Gap between filled and empty levels and distance to the site's neighbours computed for arsenic-doped crystals that contain oxygen

The table lists gap between filled and empty levels and distance to the site's neighbours for 10 arsenic-doped crystals that contain oxygen, calculated with r2SCAN+rVV10 in the unnamed code.

| crystal | crystal structure | defect | gap between filled and empty levels (eV) | mean distance to neighbours (Å) |
|---|---|---|---|---|
| Bi2TeO2 | I4/mmm | As-doped, cell of 25 atoms | 0.000 | 3.698 |
| Pt2Bi2O7 | Fd-3m | As-doped, cell of 44 atoms | 0.914 | 2.473 |
| LiNbO2 | P6_3/mmc | As-doped, cell of 32 atoms | 0.000 | 2.406 |
| BiFeO3 | R3c | As-doped, cell of 40 atoms | 0.606 | 2.160 |
| MgAl2O4 | Cmcm | As-doped, cell of 70 atoms | 4.407 | 2.095 |
| AlAgO2 | P6_3/mmc | As-doped, cell of 32 atoms | 0.303 | 2.068 |
| ZnO | wurtzite | As-doped, cell of 48 atoms | 0.000 | 2.065 |
| PbTiO3 | P4mm | As-doped, cell of 40 atoms | 0.669 | 1.918 |
| SnPb3O6 | R-3 | As-doped, cell of 40 atoms | 0.000 | 1.878 |
| HgO | P3_221 | As-doped, cell of 24 atoms | 0.000 | 1.760 |

The distance to the site's neighbours barely differs between As-doped MgAl2O4 (2.095 Å) and As-doped AlAgO2 (2.068 Å). The gap between filled and empty levels does: 4.407 eV against 0.303 eV. No clear relation between distance to the site's neighbours and gap between filled and empty levels appears in this table.